The density, volume per atom and product of resistivity and mean free path of 10 crystals that contain titanium were obtained from PBEsol calculations performed with VASP 6.6.1 and are collected in the table. The column for the mean atomic mass is given by the formula and does not depend on the calculations.

| crystal | density (g/cm³) | volume per atom (Å³) | resistivity × mean free path (×10⁻¹⁶ Ω m²) | mean atomic mass (u) |
|---|---|---|---|---|
| TiTaVC3 (P3m1) | 8.828 | 9.9 | 11.877 | 52.6 |
| TiTa2CN2 (P-3m1) | 12.080 | 10.3 | 6.068 | 75.0 |
| HfTi2CN2 (I4/mmm) | 8.398 | 10.4 | 8.397 | 52.4 |
| Ti2N (I4_1/amd) | 4.922 | 12.3 | 18.076 | 36.6 |
| TiRu3 (I4/mmm) | 10.557 | 13.8 | 6.043 | 87.8 |
| TiAlCoAg (Pmmm) | 7.097 | 14.1 | 9.365 | 60.4 |
| TiCuW2 (R3m) | 13.160 | 15.1 | 7.952 | 119.8 |
| TiTaSi2 (R-3m) | 7.277 | 16.3 | 11.814 | 71.2 |
| HfTi (P-6m2) | 9.806 | 19.2 | 16.068 | 113.2 |
| ZrTi (P-6m2) | 5.910 | 19.5 | 17.284 | 69.5 |

Among the crystals listed, the product of resistivity and mean free path is largest for Ti2N, at 18.076 ×10⁻¹⁶ Ω m², and smallest for TiRu3, at 6.043 ×10⁻¹⁶ Ω m². A tendency is observed for the density to be lower where the product of resistivity and mean free path is larger. Not every pair fits. For HfTi the product of resistivity and mean free path is 16.068 ×10⁻¹⁶ Ω m² and the density is 9.806 g/cm³. For TiAlCoAg they are 9.365 ×10⁻¹⁶ Ω m² and 7.097 g/cm³. The density of HfTi is higher, although its product of resistivity and mean free path is larger.